### Calculated surface energy and mean nearest-neighbour distance of films with (110) faces

The table below gives the surface energy and mean nearest-neighbour distance of 9 films with (110) faces, all calculated with PBEsol in Quantum ESPRESSO.

```
crystal      crystal structure    film  surface energy (J/m²)  mean nearest-neighbour distance (Å)
Sn(110)               I4_1/amd  10.3 Å                   0.66                                 2.97
VZn2Au(110)             P4/mmm   3.9 Å                   1.42                                 2.57
Hf2CN(110)              P4/mmm   6.8 Å                   1.82                                 2.23
FeNi(110)               P4/mmm   3.5 Å                   2.71                                 2.39
ZnTe(110)          zinc blende  17.1 Å                   0.34                                 2.61
FeCo(110)            CsCl type   6.0 Å                   2.67                                 2.39
Ge2N2O(110)             Cmc2_1  19.7 Å                   1.40                                 1.78
BN(110)            zinc blende   5.1 Å                   3.10                                 1.48
Cd2SeS(110)             P4/mmm  11.1 Å                   0.31                                 2.69
```

If you compare two crystals, the one with the higher surface energy usually has the smaller mean nearest-neighbour distance. FeNi(110) goes against this: its surface energy is higher than that of Ge2N2O(110) (2.71 J/m² against 1.40 J/m²), yet its mean nearest-neighbour distance is larger (2.39 Å against 1.78 Å).